Each row gives the calculated band gap and mean nearest-neighbour distance for one of 19 sheets that contain selenium. The calculations used PBE+D3(BJ), run in the unnamed code.

```
crystal                     form  band gap (eV)  mean nearest-neighbour distance (Å)
ZrTeSe                  2 layers          0.000                               2.7518
TiSe2                   3 layers          0.000                               2.5420
W3Se2S4                 2 layers          1.204                               2.4351
Ta2PdSe5            single layer          0.000                               2.5539
Sn4Se5S3                3 layers          0.713                               2.6508
BiSbSe3                 3 layers          0.267                               2.8626
NbMoSe4                 2 layers          0.000                               2.5470
GeSn2Se6            single layer          0.478                               2.6187
Ga3InSe4            single layer          1.817                               2.4913
ScSbTeSe2           single layer          0.610                               2.8030
GaInSe2     parallel, Se over Ga          1.019                               2.5715
HfPt2Se6                2 layers          0.581                               2.5407
Hf2Se3S3            single layer          0.224                               2.4498
In6Se5S                 2 layers          1.079                               2.6296
TaSn2Se3S3          single layer          0.000                               2.5698
TiSeS                   3 layers          0.000                               2.4511
ZnCd3Se4                3 layers          1.164                               2.6219
ZrTiTe2Se2              2 layers          0.000                               2.6521
In3TeSeS                2 layers          0.946                               2.6442
```

The mean nearest-neighbour distance ranges from 2.4351 Å for W3Se2S4 to 2.8626 Å for BiSbSe3. The band gap and the mean nearest-neighbour distance show no evident connection here.